We calculate the layer spacing, energy above the bulk and mean nearest-neighbour distance of 11 sheets that contain sulfur. We use PET-OMAD-S+D3(BJ) and run the calculations in UPET 0.3.1. The table below shows the results.

```
crystal,form,layer spacing (Å),energy above the bulk (J/m²),mean nearest-neighbour distance (Å)
HfSnSe2S2,4 layers,5.77,0.6,2.576
BiSbTe2S,3 layers,9.53,0.9,2.902
W2SeS3,5 layers,5.97,1.0,2.408
MoTeS,4 layers,6.20,1.1,2.495
Sb2TeSeS,2 layers,9.28,0.7,2.791
In8Se5S3,2 layers,7.99,0.5,2.561
HfS2,5 layers,5.56,0.7,2.517
MoS2,4 layers,5.79,0.9,2.380
Bi2TeSeS,3 layers,9.30,0.7,2.860
In2S3,2 layers,8.68,0.5,2.555
Mo2TeS3,2 layers,6.21,0.9,2.432
```

HfS2 shows the smallest layer spacing, 5.56 Å. BiSbTe2S shows the largest, 9.53 Å. The mean nearest-neighbour distance and the layer spacing tend to rise together. A larger mean nearest-neighbour distance usually goes with a larger layer spacing. An exception is HfSnSe2S2 against Mo2TeS3: HfSnSe2S2 has the larger mean nearest-neighbour distance of the two (2.576 Å against 2.432 Å), yet its layer spacing of 5.77 Å is smaller than that of Mo2TeS3 (6.21 Å). HfSnSe2S2 and In8Se5S3 have nearly the same mean nearest-neighbour distance, 2.576 Å and 2.561 Å. Their layer spacing differs clearly: 5.77 Å against 7.99 Å.